Point defects in crystals that contain fluorine: gap between filled and empty levels and maximum atomic spin moment

Below are the gap between filled and empty levels and maximum atomic spin moment of 6 point defects in crystals that contain fluorine. The calculations used AM05 as implemented in VASP. These calculations start from structures relaxed with r2SCAN.

```
crystal     crystal structure                       defect  gap between filled and empty levels (eV)  max. spin moment of an atom (μB)
CsBe2BO3F2                R32   Cl-doped, cell of 36 atoms                                      0.05                              0.26
NaHF2                    R-3m   Pb-doped, cell of 32 atoms                                      0.63                              0.49
RbBe2BO3F2                R32  F vacancy, cell of 35 atoms                                      0.91                              0.16
KIF4                   I4/mcm   Se-doped, cell of 24 atoms                                      0.99                              0.50
CaF2                 fluorite   Te-doped, cell of 24 atoms                                      1.02                              0.97
MoBiF6                    R-3   Sb-doped, cell of 32 atoms                                      1.37                              2.54
```

The maximum atomic spin moment ranges from 0.16 μB for the F vacancy in RbBe2BO3F2 to 2.54 μB for Sb-doped MoBiF6. There is a tendency for the gap between filled and empty levels to be larger when the maximum atomic spin moment is larger. Cl-doped CsBe2BO3F2 and the F vacancy in RbBe2BO3F2 go against this tendency. Cl-doped CsBe2BO3F2 has the larger maximum atomic spin moment (0.26 μB against 0.16 μB), yet its gap between filled and empty levels is smaller: 0.05 eV against 0.91 eV.